# Debye temperature, density, linear thermal expansion coefficient at 300 K and bulk modulus computed for crystals of space group P4/mmm

For 10 crystals of space group P4/mmm I have put together the Debye temperature, density, linear thermal expansion coefficient at 300 K and bulk modulus below. None of these numbers are measured. They come from PBEsol calculations run in Quantum ESPRESSO.

```json
[
  {"crystal": "Ca2TeS", "elastic Debye temperature (K)": 320, "density (g/cm³)": 3.7, "linear thermal expansion at 300 K (×10⁻⁶/K)": 21.3, "bulk modulus (GPa)": 48.0},
  {"crystal": "Ca2TeSe", "elastic Debye temperature (K)": 286, "density (g/cm³)": 4.2, "linear thermal expansion at 300 K (×10⁻⁶/K)": 16.5, "bulk modulus (GPa)": 45.3},
  {"crystal": "Sr2CaSbN", "elastic Debye temperature (K)": 345, "density (g/cm³)": 4.6, "linear thermal expansion at 300 K (×10⁻⁶/K)": 13.1, "bulk modulus (GPa)": 53.7},
  {"crystal": "CaCdF4", "elastic Debye temperature (K)": 387, "density (g/cm³)": 4.8, "linear thermal expansion at 300 K (×10⁻⁶/K)": 18.4, "bulk modulus (GPa)": 97.1},
  {"crystal": "Ba2TeS", "elastic Debye temperature (K)": 208, "density (g/cm³)": 4.8, "linear thermal expansion at 300 K (×10⁻⁶/K)": 19.4, "bulk modulus (GPa)": 38.0},
  {"crystal": "GaAlN2", "elastic Debye temperature (K)": 890, "density (g/cm³)": 5.8, "linear thermal expansion at 300 K (×10⁻⁶/K)": 9.0, "bulk modulus (GPa)": 248.9},
  {"crystal": "CaPbF4", "elastic Debye temperature (K)": 309, "density (g/cm³)": 5.9, "linear thermal expansion at 300 K (×10⁻⁶/K)": 22.0, "bulk modulus (GPa)": 80.1},
  {"crystal": "HfTiC2", "elastic Debye temperature (K)": 655, "density (g/cm³)": 9.3, "linear thermal expansion at 300 K (×10⁻⁶/K)": 6.0, "bulk modulus (GPa)": 254.4},
  {"crystal": "HfTiN2", "elastic Debye temperature (K)": 647, "density (g/cm³)": 10.1, "linear thermal expansion at 300 K (×10⁻⁶/K)": 6.5, "bulk modulus (GPa)": 288.3},
  {"crystal": "TaMo3", "elastic Debye temperature (K)": 409, "density (g/cm³)": 12.3, "linear thermal expansion at 300 K (×10⁻⁶/K)": 4.9, "bulk modulus (GPa)": 264.4}
]
```

The bulk modulus ranges from 38.0 GPa for Ba2TeS up to 288.3 GPa for HfTiN2. As a rough guide, the crystals whose Debye temperature is higher are mostly also the ones whose bulk modulus is higher. The tendency does not hold for GaAlN2 and HfTiN2. Although GaAlN2 has a higher Debye temperature (890 K against 647 K), its bulk modulus (248.9 GPa) is lower than that of HfTiN2 (288.3 GPa). Averaged over the 5 crystals that contain calcium, the bulk modulus is 64.8 GPa. For the remaining crystals the mean is 218.8 GPa.